Below are the gap between filled and empty levels and maximum atomic spin moment of 6 carbon-doped crystals. None of these values is measured: each was calculated with LDA, using SIESTA 5.4.2. The geometries come from an earlier relaxation with PBEsol.

| crystal | crystal structure | defect | gap between filled and empty levels (eV) | max. spin moment of an atom (μB) |
|---|---|---|---|---|
| Si3N4 | I-43d | C-doped, cell of 28 atoms | 0.547 | 0.48 |
| Si2GeN4 | P2_1/m | C-doped, cell of 28 atoms | 0.189 | 0.51 |
| Al3NO3 | R-3m | C-doped, cell of 28 atoms | 0.000 | 0.54 |
| MgSiN2 | Pna2_1 | C-doped, cell of 32 atoms | 0.208 | 0.58 |
| BaLiP | P-62m | C-doped, cell of 27 atoms | 0.000 | 0.65 |
| Si3Ge3N8 | P-6 | C-doped, cell of 28 atoms | 0.000 | 0.67 |

The maximum atomic spin moment and the gap between filled and empty levels broadly move in opposite directions. A crystal with a larger maximum atomic spin moment will usually have a smaller gap between filled and empty levels, though not always. C-doped MgSiN2 and C-doped Si2GeN4 go against this tendency. The maximum atomic spin moment is larger for C-doped MgSiN2 (0.58 μB) than for C-doped Si2GeN4 (0.51 μB), whereas the gap between filled and empty levels of C-doped MgSiN2, 0.208 eV, is larger than that of C-doped Si2GeN4, 0.189 eV.